# Density, bulk modulus and volume per atom for a set of crystals that contain tin

The density, bulk modulus and volume per atom in the following table were computed in the unnamed plane-wave code with PBEsol, for 9 crystals that contain tin. The mean atomic mass in the table is not a result of the calculations. It follows directly from the formula.

| crystal | density (g/cm³) | mean atomic mass (u) | bulk modulus (GPa) | volume per atom (Å³) |
|---|---|---|---|---|
| Mg4SiSn3N8 (P3m1) | 4.7 | 37.1 | 129.7 | 13.137 |
| CdAu2SnTe4 (I-42m) | 7.3 | 141.9 | 50.3 | 32.481 |
| InAg6Sn (P4/mmm) | 10.2 | 110.1 | 101.4 | 17.973 |
| Cu3Sn (Pmmn) | 9.3 | 77.3 | 128.8 | 13.826 |
| Si3Ge4Sn (P-43m) | 4.5 | 61.7 | 71.8 | 22.895 |
| Sn9Pb3O16 (C222) | 6.6 | 69.5 | 50.5 | 17.432 |
| Al3Cu2Sn (Fmm2) | 5.7 | 54.5 | 101.3 | 15.796 |
| LaSnO (P4/nmm) | 6.7 | 91.2 | 67.0 | 22.660 |
| GaAg9Sn2 (P-3m1) | 10.0 | 106.5 | 101.5 | 17.638 |

As a rule, a higher mean atomic mass goes with a higher density in this table, with some exceptions. CdAu2SnTe4 and GaAg9Sn2 go against this. The mean atomic mass of CdAu2SnTe4 is higher (141.9 u against 106.5 u), but its density is lower than that of GaAg9Sn2 (7.3 g/cm³ against 10.0 g/cm³).

With a volume per atom of 32.481 Å³ against 17.638 Å³ for GaAg9Sn2, the atoms of CdAu2SnTe4 are spread over more space, and that is why CdAu2SnTe4 has the lower density even though its atoms are heavier. The lowest density belongs to Si3Ge4Sn, at 4.5 g/cm³. The highest belongs to InAg6Sn, at 10.2 g/cm³.